Values of mean nearest-neighbour distance and elastic constant C33 for 12 crystals of four elements are given below. They were calculated with MACE at the MACE-MPA-0 level.

```
crystal      structure  mean nearest-neighbour distance (Å)  C33 (GPa)
CsBa2AsCl2       P-6m2                               3.3756       29.9
MgAg2SiSe4         I-4                               2.4424       55.4
BaYAg2O5        P4/mmm                               2.2387       61.1
Ba2ZrHfP4         P4mm                               2.6820       64.6
BeCdSn2As4       I-42m                               2.4214       71.4
ScRuBi2O6           R3                               2.1288       99.1
Al2GaInS6        P-6m2                               2.4601      134.6
FeNiSi2O6          R-3                               1.7045      141.3
Sr2GaSbO6       P4/mmm                               2.1184      203.2
YAl2InN4          P3m1                               1.9852      216.3
Ca2Li2Mg2O5      P-3m1                               2.1745      232.4
TaCrWN3           P3m1                               2.1214      511.2
```

The mean nearest-neighbour distance ranges from 1.7045 Å for FeNiSi2O6 to 3.3756 Å for CsBa2AsCl2. Crystals with a higher elastic constant C33 mostly have a smaller mean nearest-neighbour distance. Al2GaInS6 and BaYAg2O5 go against this tendency. Al2GaInS6 has the higher elastic constant C33 of the two (134.6 GPa against 61.1 GPa). Yet its mean nearest-neighbour distance is larger: 2.4601 Å against 2.2387 Å. Ca2Li2Mg2O5 and FeNiSi2O6 also break the trend. The elastic constant C33 is higher for Ca2Li2Mg2O5: 232.4 GPa against 141.3 GPa. The mean nearest-neighbour distance of Ca2Li2Mg2O5 is nevertheless larger than that of FeNiSi2O6, at 2.1745 Å against 1.7045 Å.

Some of these crystals exist only on paper. Calculations like these cannot show whether all of them can be made.